A survey of Fermi velocity, formation energy and band gap in crystals that contain gallium

For 6 crystals that contain gallium, the Fermi velocity, formation energy and band gap were calculated with PBEsol, using the unnamed code. The results are collected in the table that follows. With PBEsol, calculated band gaps usually come out smaller than experiment shows.

| crystal | structure | mean Fermi velocity (×10⁵ m/s) | formation energy (eV/atom) | band gap (eV) |
|---|---|---|---|---|
| AlGaAu | half-Heusler | 11.532 | -0.349 | 0.000 |
| HfGa2 | P6/mmm | 6.053 | -0.362 | 0.000 |
| Ga2CoCu | Heusler | 5.708 | -0.149 | 0.000 |
| AlGaC | half-Heusler | 10.117 | 0.969 | 0.000 |
| ZrAlGa2 | Heusler | 4.606 | -0.070 | 0.000 |
| GaP | WC type | 10.617 | 0.068 | 0.000 |

Of all the entries, AlGaC shows the highest formation energy and HfGa2 the lowest: 0.969 eV/atom against -0.362 eV/atom. In this table, the Fermi velocity and the formation energy show no clear relation to each other.